Films that contain palladium: surface energy, mean nearest-neighbour distance and work function

This table gives calculated values of surface energy, mean nearest-neighbour distance and work function for 11 films that contain palladium. The calculations were done with PBEsol in Quantum ESPRESSO.

| crystal | crystal structure | film | surface energy (J/m²) | mean nearest-neighbour distance (Å) | work function (eV) |
|---|---|---|---|---|---|
| Li4NiPdAs4(100) | C2/m | 6.3 Å | 0.349 | 2.516 | 3.317 |
| PdSe(11-20) | NiAs type | 5.7 Å | 0.638 | 2.512 | 4.947 |
| Sr2PdO3(010) | Immm | 6.0 Å | 1.198 | 2.171 | 3.597 |
| AuPd(001) | P2/m | 18.4 Å | 1.355 | 2.788 | 5.423 |
| Pd4Se(001) | P-42_1c | 8.5 Å | 1.447 | 2.445 | 4.847 |
| TiZn2Pd(110) | P4/mmm | 4.2 Å | 1.557 | 2.606 | 4.480 |
| PdSi(001) | Pnma | 9.1 Å | 1.810 | 2.416 | 4.747 |
| CoNiPd2(110) | Pmmm | 8.5 Å | 1.908 | 2.497 | 5.132 |
| PdPtSi(010) | Amm2 | 3.7 Å | 2.009 | 2.341 | 4.918 |
| NbPd3(100) | I4/mmm | 7.8 Å | 2.425 | 2.649 | 4.777 |
| HfPdSi(001) | Pnma | 7.5 Å | 2.591 | 2.550 | 3.988 |

For these crystals, the work function and the mean nearest-neighbour distance do not appear to be related in any clear way. The largest mean nearest-neighbour distance in this table is that of AuPd(001), 2.788 Å, while the smallest is that of Sr2PdO3(010), 2.171 Å.